Listed below are 19 films that contain tellurium, each with its band gap and mean nearest-neighbour distance, all calculated with PBEsol as implemented in Quantum ESPRESSO 7.5.

| crystal | crystal structure | film | band gap (eV) | mean nearest-neighbour distance (Å) |
|---|---|---|---|---|
| Cs2Te(001) | Pnma | 11.4 Å | 1.74 | 3.65 |
| LaTe(001) | rock salt | 12.8 Å | 0.00 | 3.15 |
| CdPb3Te4(100) | C2/m | 14.6 Å | 0.78 | 2.98 |
| GePb4Te4Se(11-20) | R3m | 4.4 Å | 0.96 | 2.88 |
| RbMnTe2(100) | I-4m2 | 8.6 Å | 0.00 | 2.86 |
| Pb5TeS4(110) | I4/m | 20.1 Å | 0.56 | 2.82 |
| Sc2GeTe4(100) | I-4m2 | 5.8 Å | 0.65 | 2.76 |
| PdTe(10-10) | NiAs type | 14.4 Å | 0.00 | 2.75 |
| Hg5Te4Se(010) | Cm | 9.1 Å | 0.60 | 2.71 |
| CrTe(11-20) | NiAs type | 6.0 Å | 0.00 | 2.70 |
| Cr2SbTe(11-20) | P-6m2 | 8.0 Å | 0.00 | 2.67 |
| MgCd4Te3Se2(100) | I-4m2 | 4.5 Å | 1.83 | 2.65 |
| LaTeF(100) | P4/nmm | 8.5 Å | 1.43 | 2.63 |
| IrTe2(010) | C2/m | 6.0 Å | 0.00 | 2.56 |
| MgZn2Te2Se(010) | Imm2 | 6.4 Å | 1.43 | 2.55 |
| ZnBeHgTe3(010) | Cm | 6.4 Å | 1.48 | 2.50 |
| Bi2TeO2(101) | I4/mmm | 11.3 Å | 0.57 | 2.41 |
| BeTe(110) | zinc blende | 13.9 Å | 1.38 | 2.40 |
| Be2Cd3TeS4(100) | I-4m2 | 5.8 Å | 0.00 | 2.28 |

Although the mean nearest-neighbour distance of IrTe2(010) (2.56 Å) is close to that of MgZn2Te2Se(010) (2.55 Å), their band gap differs markedly: 0.00 eV against 1.43 eV. The mean nearest-neighbour distance and the band gap show no discernible correlation here. A mean band gap of 1.21 eV is found for the 4 crystals that contain selenium, as against 0.57 eV for the rest of the table.